## Basal-plane thermal expansion coefficient at 300 K and lattice parameter c computed for crystals with the hcp structure

Listed below are the basal-plane thermal expansion coefficient at 300 K and lattice parameter c of 7 crystals with the hcp structure. All values were calculated with PBEsol using VASP.

| crystal | basal-plane thermal expansion coefficient at 300 K (×10⁻⁶/K) | c (Å) |
|---|---|---|
| Os | 4.23 | 4.31 |
| Tc | 7.40 | 4.35 |
| Ir | 6.24 | 4.41 |
| Lu | 5.70 | 5.37 |
| Na | 47.56 | 6.16 |
| Sr | 21.05 | 6.88 |
| Ba | 16.70 | 7.10 |

The basal-plane thermal expansion coefficient at 300 K ranges from 4.23 ×10⁻⁶/K for Os to 47.56 ×10⁻⁶/K for Na. Where the basal-plane thermal expansion coefficient at 300 K is larger, the lattice parameter c is usually larger too. Tc does not follow this tendency. Compared with Lu, it has the larger basal-plane thermal expansion coefficient at 300 K (7.40 ×10⁻⁶/K against 5.70 ×10⁻⁶/K), but the smaller lattice parameter c (4.35 Å against 5.37 Å).